Calculated longitudinal speed of sound, bulk modulus, formation energy and shear modulus of crystals that contain carbon

For 10 crystals that contain carbon, we worked out the longitudinal speed of sound, bulk modulus, formation energy and shear modulus. The method was MACE-MPA-0, and the program was MACE 0.3.16. The table shows the values.

\begin{tabular}{lrrrrr}
\hline
crystal & structure & longitudinal speed of sound (km/s) & bulk modulus (GPa) & formation energy (eV/atom) & shear modulus (GPa) \\
\hline
Hf3CN2 & Immm & 6.32 & 294.4 & -1.62 & 181.60 \\
Zr3HfC2N2 & Cmmm & 7.84 & 269.2 & -1.41 & 186.64 \\
Hf2TiC2N & P-3m1 & 6.78 & 247.5 & -1.26 & 181.69 \\
Ti7CrCN3 & C2 & 7.66 & 161.7 & -1.02 & 92.51 \\
Zr6C5 & C2/m & 7.91 & 210.9 & -0.87 & 141.02 \\
TaNb2CN2 & P-3m1 & 6.67 & 335.7 & -0.85 & 86.40 \\
TaCr2CN2 & Amm2 & 6.72 & 260.1 & -0.43 & 137.21 \\
TaW2Mo3C6 & P3m1 & 7.19 & 400.1 & -0.13 & 164.20 \\
GeC & zinc blende & 7.66 & 180.9 & 0.36 & 114.82 \\
Cd2MoC2 & Imm2 & 4.11 & 76.4 & 0.90 & 20.60 \\
\hline
\end{tabular}

There is a trend in the table. Crystals with a higher shear modulus tend to have a lower formation energy. Compare TaW2Mo3C6 with Ti7CrCN3. The shear modulus is higher for TaW2Mo3C6 (164.20 GPa) than for Ti7CrCN3 (92.51 GPa). But the formation energy of TaW2Mo3C6 (-0.13 eV/atom) is higher than that of Ti7CrCN3 (-1.02 eV/atom). Of all the crystals, Cd2MoC2 has the highest formation energy (0.90 eV/atom). Hf3CN2 has the lowest formation energy (-1.62 eV/atom). These results say nothing about whether the crystals can be made. Some of them exist only on paper.